### Notes on maximum gap near the Fermi level, change in volume per atom and distance to the site's neighbours in point defects in crystals that contain silicon

Table of maximum gap near the Fermi level, change in volume per atom and distance to the site's neighbours, calculated with LDA in CP2K, covering 12 point defects in crystals that contain silicon.

```
crystal  crystal structure                                              defect  max. gap near the Fermi level (eV)  change in volume (%)  mean distance to neighbours (Å)
SiS2             CdI2 type                          In-doped, cell of 27 atoms                                 0.9                   3.5                           2.5069
CdSiAs2              I-42d                                              10% Ga                                 0.5                  -0.1                           2.5015
SiGe4                 C2/m                                            16.7% Ga                                 0.4                   0.4                           2.3920
VCoSi         half-Heusler                                              25% Ti                                 0.5                   2.0                           2.3662
SiGe                  Pmna      6.25% P, −3% biaxial strain in the (001) plane                                 0.3                  -0.1                           2.3503
Si3Ge                 Pmma                           P-doped, cell of 32 atoms                                 0.2                  -0.8                           2.3221
Si13Ge                 R3m                                             2.56% P                                 0.3                  -0.6                           2.3202
ZnSiP2               I-42d                          Ge-doped, cell of 32 atoms                                 1.2                   0.6                           2.2988
Si3SnC4               P3m1  8.33% In, −1.5% biaxial strain in the (0001) plane                                 1.2                   1.4                           2.1179
Si3GeO8               Cmmm                                            16.7% Sb                                 2.0                   9.2                           2.0351
Si5Ge3                  Pm                           C-doped, cell of 32 atoms                                 0.3                  -4.1                           2.0019
TiSi5C6               P3m1                                             16.7% N                                 0.7                  -1.3                           1.9086
```

The largest change in volume per atom in the table is that of Si3GeO8 with 16.7% Sb (9.2 %), the smallest that of C-doped Si5Ge3 (-4.1 %). On the whole, crystals with a larger change in volume per atom also have a larger maximum gap near the Fermi level, though not without exception. Compare SiGe with 6.25% P with TiSi5C6 with 16.7% N: SiGe with 6.25% P has the larger change in volume per atom (-0.1 % against -1.3 %) but the smaller maximum gap near the Fermi level (0.3 eV against 0.7 eV). A further case: change in volume per atom is 2.0 % for VCoSi with 25% Ti and 0.6 % for Ge-doped ZnSiP2, so VCoSi with 25% Ti has the larger change in volume per atom. Even so, the maximum gap near the Fermi level of VCoSi with 25% Ti (0.5 eV) is smaller than that of Ge-doped ZnSiP2 (1.2 eV).